# The Poisson's ratio, transverse speed of sound and mean nearest-neighbour distance of crystals with the bcc structure

This table gives calculated values of the Poisson's ratio, transverse speed of sound and mean nearest-neighbour distance for 8 crystals with the bcc structure. The calculations were carried out with PET-MAD-S 1.6 in UPET 0.3.1.

| crystal | Poisson's ratio | transverse speed of sound (km/s) | mean nearest-neighbour distance (Å) |
|---|---|---|---|
| Cr | 0.188 | 4.04 | 2.459 |
| V | 0.405 | 1.99 | 2.596 |
| Mo | 0.255 | 3.18 | 2.738 |
| W | 0.272 | 2.56 | 2.746 |
| Ta | 0.379 | 1.47 | 2.866 |
| Nb | 0.464 | 0.96 | 2.871 |
| Sb | 0.379 | 1.42 | 3.266 |
| Ba | 0.200 | 1.34 | 4.341 |

As a rule, though not without exceptions, the crystals whose mean nearest-neighbour distance is larger are those whose transverse speed of sound is lower. A case that does not fit is that of Mo and V. The mean nearest-neighbour distance is 2.738 Å for Mo and 2.596 Å for V, and the transverse speed of sound is 3.18 km/s and 1.99 km/s, so the crystal with the larger mean nearest-neighbour distance here has the higher transverse speed of sound. Among the crystals in the table, Ba has the largest mean nearest-neighbour distance, at 4.341 Å, and Cr the smallest, at 2.459 Å.